All mean nearest-neighbour distance, Poisson's ratio, bulk modulus and minimum direct gap values in the following table come from PBE+D3(BJ) calculations in GPAW. The table covers 10 crystals that contain gallium.

```
crystal        structure  mean nearest-neighbour distance (Å)  Poisson's ratio  bulk modulus (GPa)  minimum direct gap (eV)
AlGaCl6               C2                               2.3400           0.2675               21.68                    3.761
GaN          zinc blende                               1.9798           0.2827              192.11                    1.551
Ga4SeS3               Cm                               2.3757           0.2495               33.98                    1.228
Ga2AsP             P-4m2                               2.4082           0.2536               77.42                    1.000
GaIn3P4            P-43m                               2.4549           0.2853               70.45                    0.825
GaInSeS            P-3m1                               2.5119           0.2603               30.92                    0.640
Ga3InTe2Se2         P3m1                               2.5795           0.2529               27.95                    0.375
Ga4Te3Se            P3m1                               2.5403           0.2439               28.17                    0.294
Ga2In2TeSe3           Pm                               2.5473           0.2440               26.73                    0.291
Ga3InTe4            P3m1                               2.6272           0.2416               25.91                    0.274
```

The Poisson's ratio ranges from 0.2416 for Ga3InTe4 up to 0.2853 for GaIn3P4. I see a tendency for minimum direct gap and Poisson's ratio to go up together, with some exceptions. Not every pair fits. The Poisson's ratio of Ga4SeS3 is lower than that of GaInSeS (0.2495 against 0.2603), although the minimum direct gap of Ga4SeS3 is larger (1.228 eV against 0.640 eV). The 4 crystals that contain tellurium have a mean Poisson's ratio of 0.2456. For the others the mean is 0.2665.